Computed minimum direct gap, ionisation energy and electron affinity for films with (100) faces

This table collects SCAN results for the minimum direct gap, ionisation energy and electron affinity of 11 films with (100) faces. I performed the calculations with GPAW. The geometries come from an earlier relaxation with PBE, not from the method used for the properties.

```
crystal,crystal structure,film,minimum direct gap (eV),ionisation energy (eV),electron affinity (eV)
TiO2(100),C2/m,11.7 Å,3.418,7.88,4.6
Ga2O3(100),C2/m,18.2 Å,2.510,7.44,4.9
LiAgF2(100),Pmn2_1,9.4 Å,1.937,6.24,4.8
GaInN2(100),Pmn2_1,10.2 Å,1.036,5.71,4.7
Al2Ga3As5(100),Imm2,4.1 Å,1.972,5.64,3.7
GaIn2N3(100),I-4m2,5.2 Å,0.751,5.38,4.8
Ga2InAsP2(100),–,"8 Å, As at the surface",1.626,5.38,3.9
Ga4In2SbAsP4(100),–,"8 Å, Sb at the surface",1.475,5.19,3.8
Ga2AsP(100),C2/m,13.1 Å,0.345,4.78,4.4
Si3Ge2Sn(100),Imm2,"8.1 Å, H-capped",1.083,4.67,3.6
GeSn(100),Pmm2,"11.0 Å, H-capped",0.339,4.60,4.3
```

I find the largest minimum direct gap for TiO2(100) and the smallest for GeSn(100), at 3.418 eV and 0.339 eV respectively. In general, the ionisation energy is higher where the minimum direct gap is larger, although the trend is not strict. Compare Ga2InAsP2(100) and GaInN2(100). The minimum direct gap of Ga2InAsP2(100) is larger (1.626 eV against 1.036 eV), but its ionisation energy is lower (5.38 eV against 5.71 eV), contrary to the tendency.